### Mean nearest-neighbour distance, lattice parameter c, density and formation energy of crystals of space group C2 that contain phosphorus

SIESTA calculations with LDA gave the mean nearest-neighbour distance, lattice parameter c, density and formation energy of the 9 crystals of space group C2 that contain phosphorus in the table.

```
crystal     mean nearest-neighbour distance (Å)   c (Å)  density (g/cm³)  formation energy (eV/atom)
TaNbP2                                    2.498  7.3749            9.140                      −1.088
Ta3Nb3PN5                                 2.190  6.5501           11.271                      −1.474
Cd2Sn2AsP3                                2.531  5.9168            5.159                      −0.058
Ta3NbP4                                   2.497  4.6572           10.371                      −1.067
AgWP2Se6                                  2.323  6.6250            6.037                      −0.013
CrAgP2Se6                                 2.316  6.7904            5.245                      −0.163
Cd2Sn2As3P                                2.557  5.9948            5.564                      −0.065
AlIn3As2P2                                2.452  5.8454            4.857                      −0.292
TaNb3P4                                   2.503  4.6736            7.913                      −1.105
```

The formation energy is highest for AgWP2Se6 (−0.013 eV/atom) and lowest for Ta3Nb3PN5 (−1.474 eV/atom). On the whole, the density is lower for crystals whose formation energy is higher.

An exception: AgWP2Se6 has a higher formation energy than AlIn3As2P2 (−0.013 eV/atom against −0.292 eV/atom), yet its density is higher (6.037 g/cm³ against 4.857 g/cm³). If the table is split, the 4 crystals that contain niobium come to a mean formation energy of −1.183 eV/atom, the rest to −0.118 eV/atom.